The table below lists the density, formation energy and mean nearest-neighbour distance of 10 crystals of three elements, calculated with MACE-MPA-0+D3(BJ) in MACE 0.3.16.

| crystal | structure | density (g/cm³) | formation energy (eV/atom) | mean nearest-neighbour distance (Å) |
|---|---|---|---|---|
| LuAl3O6 | R3 | 6.12 | -3.36 | 1.901 |
| GeSnO4 | P-42_1m | 6.47 | -1.88 | 1.936 |
| Zr3GeO8 | Amm2 | 5.84 | -3.04 | 1.974 |
| MgSnO2 | P2_1/m | 4.66 | -2.00 | 2.042 |
| Y2ZrO5 | C2/c | 4.99 | -3.67 | 2.136 |
| CaPbO3 | R-3 | 6.76 | -2.03 | 2.185 |
| La3Sc2N5 | C2/m | 6.28 | -1.59 | 2.337 |
| W2SeS3 | Pm | 8.22 | -0.85 | 2.426 |
| ZnCdSe2 | R3m | 5.42 | -0.61 | 2.507 |
| BiIO | P4/nmm | 8.12 | -1.32 | 2.684 |

The mean nearest-neighbour distance ranges from 1.901 Å for LuAl3O6 to 2.684 Å for BiIO. Crystals with a higher formation energy tend to have a larger mean nearest-neighbour distance as well, though the trend is not strict. Compare GeSnO4 with Y2ZrO5. The former has the higher formation energy, -1.88 eV/atom against -3.67 eV/atom, but its mean nearest-neighbour distance is smaller, 1.936 Å against 2.136 Å.